I ran LDA calculations in Quantum ESPRESSO for 20 crystals that contain lithium and collected their band gaps in the table below. Structure relaxation was done earlier, with PBE. The mean atomic mass in the table is not a calculated result. It follows from the formula.

```
crystal     structure  mean atomic mass (u)  band gap (eV)
Li2F        CdI2 type                 10.96           0.00
Li8SeS3         Pm-3m                 19.22           2.88
NaLi2CrF6       Fm-3m                 20.29           1.91
Li4NbO4          I4/m                 20.52           0.00
Li4MoO4          I4/m                 20.86           0.00
Li2VCrO4         C2/m                 22.60           0.00
LiGaF4           R-3m                 25.44           4.12
LiAgCO3            Pm                 29.14           1.41
Li2PdO2          Immm                 30.46           1.07
LiNbO2       P6_3/mmc                 32.96           1.60
LiSbF4           R-3m                 34.12           3.47
LiCuBrCl          R3m                 46.46           1.19
LiTaO3            R3c                 47.18           3.62
NaLiAl2Se4     P4/mmm                 49.97           0.00
Li3In2           R-3m                 50.09           0.00
LiAlPb2O6      P4/mmm                 54.43           0.00
NaLiSc2Se4     P4/mmm                 54.47           0.00
LiCuIBr           R3m                 69.32           1.03
NaLiLa2Se4     P4/mmm                 77.95           0.43
LiLaAg          P-6m2                 84.57           0.00
```

Set side by side, the band gaps and mean atomic masses of these crystals show no clear pattern. Mean band gap: 2.38 eV for the 4 crystals that contain fluorine, 0.83 eV for the others.